# Calculated effective electron mass, formation energy and effective hole mass for crystals of three elements

This entry collects effective electron mass, formation energy and effective hole mass of 10 crystals of three elements. We calculated everything with vdW-DF-C09, using SIESTA 5.4.2.

```
crystal          electron mass (mₑ)  formation energy (eV/atom)  hole mass (mₑ)
GaIn4P5 (I-4)                   0.1                      -0.207            0.13
Al6AsP5 (P3m1)                  0.4                      -0.571            0.40
GeSnS2 (P1)                     0.2                      -0.654            0.31
GeSnS2 (Cc)                     0.2                      -0.654            0.33
Mg4CdS5 (I-4m2)                 0.2                      -1.457            0.74
MgSn7O8 (R3m)                   0.9                      -1.498            1.86
Ge2SnO6 (C2/c)                  0.3                      -1.582            2.65
Si2CO6 (C2)                     0.6                      -2.202            3.11
VGaO4 (Cmmm)                    0.7                      -2.291            1.77
BaSbO3 (R-3)                    0.3                      -2.333            0.63
```

There is a general tendency for a higher formation energy to come with a smaller effective hole mass. MgSn7O8 and BaSbO3 don't fit this. The formation energy of MgSn7O8 is higher (-1.498 eV/atom vs. -2.333 eV/atom), but its effective hole mass of 1.86 mₑ is larger than the 0.63 mₑ of BaSbO3. GaIn4P5 comes out with the highest formation energy, -0.207 eV/atom. The lowest formation energy belongs to BaSbO3, at -2.333 eV/atom. Mean formation energy: -1.981 eV/atom for the 5 crystals that contain oxygen, -0.709 eV/atom for all others.